**Results for films with (100) faces: density of states near the Fermi level and work function**

The following table holds calculated density of states near the Fermi level and work function for 7 films with (100) faces. The calculations used LDA and were run in SIESTA. Relaxation of the crystal structures had been done with r2SCAN before the present calculations.

| crystal | crystal structure | film | DOS within 0.2 eV of the Fermi level (states/eV per atom) | work function (eV) |
|---|---|---|---|---|
| CoNiSi2(100) | P2_1 | 13.2 Å | 0.3 | 5.07 |
| Cu3Sn(100) | Pmmn | 6.4 Å | 0.4 | 4.73 |
| Ag2PdSn(100) | Pmmn | 9.4 Å | 0.4 | 4.84 |
| HfTiN2(100) | C2/m | 13.9 Å | 0.4 | 3.23 |
| SrAl4(100) | I4/mmm | 6.6 Å | 0.6 | 3.62 |
| ZrCuSiP(100) | P4/nmm | 5.3 Å | 0.8 | 4.70 |
| Ba2IrO4(100) | I4/mmm | 8.0 Å | 0.9 | 3.06 |

In most cases, where the work function is larger, the density of states near the Fermi level is lower. Compare ZrCuSiP(100) and HfTiN2(100): the first has the larger work function, 4.70 eV against 3.23 eV, but its density of states near the Fermi level is higher, 0.8 states/eV per atom against 0.4 states/eV per atom. With 5.07 eV, CoNiSi2(100) has the largest work function of all, while the work function of Ba2IrO4(100), 3.06 eV, is the smallest in the table.